For 9 crystals of space group Pmn2_1, we calculated the lattice parameter a, density and band gap with rVV10, using VASP. The results are collected in the table below. The mean atomic mass needs no calculation beyond the formula of each crystal.

| crystal | mean atomic mass (u) | a (Å) | density (g/cm³) | band gap (eV) |
|---|---|---|---|---|
| GeSnTe2 | 112 | 4.41 | 5.77 | 0.195 |
| Sn2SeS | 87 | 4.16 | 5.26 | 0.680 |
| GeSnSe2 | 87 | 4.09 | 5.37 | 0.517 |
| GeSnS2 | 64 | 3.90 | 4.41 | 0.882 |
| Ge2SeS | 64 | 3.84 | 4.52 | 0.980 |
| Pd2GeSn | 101 | 3.70 | 8.89 | 0.000 |
| PbO | 112 | 3.58 | 9.50 | 1.624 |
| SnO | 67 | 3.41 | 5.71 | 1.424 |
| GeSnO2 | 56 | 3.30 | 4.98 | 1.426 |

Crystals with a larger band gap tend to have a smaller lattice parameter a, though not necessarily without exceptions. The trend does not hold for Sn2SeS and Pd2GeSn. Although the band gap of Sn2SeS is larger (0.680 eV versus 0.000 eV), its lattice parameter a (4.16 Å) is larger than that of Pd2GeSn (3.70 Å). Looking at the band gap, the largest value belongs to PbO (1.624 eV) and the smallest to Pd2GeSn (0.000 eV). Averaged over the 3 crystals that contain oxygen, the band gap is 1.491 eV. For the remaining crystals it is 0.542 eV.